The table lists minimum direct gap, ionisation energy and electron affinity for 7 films that contain phosphorus. All values were calculated with PBE+D3(BJ) in SIESTA. The structures were relaxed beforehand with r2SCAN.

| crystal | crystal structure | film | minimum direct gap (eV) | ionisation energy (eV) | electron affinity (eV) |
|---|---|---|---|---|---|
| Al2AsP(11-20) | R3m | 3.9 Å | 2.255 | 5.7 | 3.5 |
| MgGeP2(010) | Pna2_1 | 4.1 Å | 1.612 | 5.6 | 4.0 |
| In3AsP2(11-20) | P3m1 | 4.3 Å | 2.074 | 5.2 | 3.3 |
| Ga6Sb2AsP3(100) | C2 | 6.1 Å | 0.507 | 5.0 | 4.5 |
| In5Sb2AsP2(010) | Cm | 4.4 Å | 1.655 | 5.0 | 3.3 |
| InB3Sb2P2(11-20) | R3m | 3.7 Å | 1.288 | 4.9 | 3.9 |
| CsCd4P3(11-20) | R-3m | 10.9 Å | 0.293 | 3.7 | 3.4 |

The minimum direct gap ranges from 0.293 eV for CsCd4P3(11-20) to 2.255 eV for Al2AsP(11-20). Sort the rows by minimum direct gap, and the ionisation energy mostly rises along with it. Exceptions exist. Take In3AsP2(11-20): its minimum direct gap, 2.074 eV, is larger than that of MgGeP2(010), 1.612 eV. Yet its ionisation energy, 5.2 eV, is lower than that of MgGeP2(010), 5.6 eV.